We look at 13 crystals that contain iron in this table. The density and mean nearest-neighbour distance were calculated with LDA, using CP2K. The mean atomic mass is listed for comparison. It is worked out from the formula alone. The method LDA usually gives volumes slightly smaller than measured, so its densities come out slightly too high.

```
crystal            density (g/cm³)  mean nearest-neighbour distance (Å)  mean atomic mass (u)
FeSn (P6/mmm)                  8.6                               2.6021                 87.28
FeSb2 (Pnnm)                   8.6                               2.5210                 99.79
FeO (zinc blende)              5.3                               1.9409                 35.92
FeN (zinc blende)              6.5                               1.7942                 34.93
FeSe (NiAs type)               7.6                               2.4573                 67.41
InFeH2Se4 (Pm)                 5.4                               2.0604                 61.07
FeTe2 (Pa-3)                   8.7                               2.5541                103.68
FeNiSi2 (P2_1)                 6.7                               2.2715                 42.68
Fe3Si (Fm-3m)                  7.9                               2.3773                 48.91
Fe3NiP4 (Pm)                   6.6                               2.1785                 43.77
FeCoSb4 (Fdd2)                 8.6                               2.5215                100.30
FeO (rock salt)                6.5                               2.0963                 35.92
NaY2FeO6 (R-3)                 5.3                               1.9314                 35.26
```

Compare the density with the mean nearest-neighbour distance. On the whole, a higher density comes with a larger mean nearest-neighbour distance. FeN and FeO (zinc blende) break the pattern. FeN has the higher density, at 6.5 g/cm³ against 5.3 g/cm³. Its mean nearest-neighbour distance, 1.7942 Å, is smaller than the 1.9409 Å of FeO (zinc blende).

The density of FeN is 6.5 g/cm³, that of Fe3NiP4 is 6.6 g/cm³. These are close. Yet the mean nearest-neighbour distance is 1.7942 Å for FeN and 2.1785 Å for Fe3NiP4. The mean density is 5.7 g/cm³ for the 3 crystals that contain oxygen. It is 7.5 g/cm³ for all the others.